**Log entry, crystals of space group P31m that contain nitrogen: density, lattice parameter a and formation energy**

We ran PBEsol calculations in Quantum ESPRESSO 7.5 on 15 crystals of space group P31m that contain nitrogen and collected their density, lattice parameter a and formation energy in the table below.

\begin{tabular}{lrrr}
\hline
crystal & density (g/cm³) & a (Å) & formation energy (eV/atom) \\
\hline
Sc6Al3Ga2BN12 & 3.87 & 5.6467 & -1.319 \\
TaNb2Cr3N6 & 7.37 & 5.4121 & -0.720 \\
Ga5InN6 & 6.33 & 5.6137 & -0.501 \\
In6As5N & 5.85 & 7.2001 & -0.119 \\
ZrTaN & 11.16 & 5.4094 & -1.244 \\
AlGa2In9N12 & 6.62 & 5.9492 & -0.196 \\
ScAl2B3N6 & 3.40 & 5.0740 & -0.972 \\
YSc3Al3In2N9 & 5.61 & 5.4173 & -1.229 \\
Sc2AlGa3N6 & 4.69 & 5.7078 & -1.116 \\
Al2GaIn9N12 & 6.45 & 5.9361 & -0.260 \\
Y2Ga3InN6 & 5.73 & 5.9458 & -0.704 \\
Ta2NbV3N6 & 8.26 & 5.3051 & -0.963 \\
AlGa2In3N6 & 6.24 & 5.7772 & -0.390 \\
Al2InSi3C3N3 & 4.14 & 5.4461 & -0.623 \\
Al2Ga3InN6 & 5.50 & 5.5682 & -0.815 \\
\hline
\end{tabular}

The lattice parameter a and the formation energy mostly rise together here, with a few crystals out of step. An exception to watch for is Sc6Al3Ga2BN12. Its lattice parameter a of 5.6467 Å is above the 5.4121 Å of TaNb2Cr3N6, and still its formation energy (-1.319 eV/atom) is lower than that of TaNb2Cr3N6 (-0.720 eV/atom). Of all the entries, In6As5N has the largest lattice parameter a, at 7.2001 Å, and ScAl2B3N6 has the smallest, at 5.0740 Å.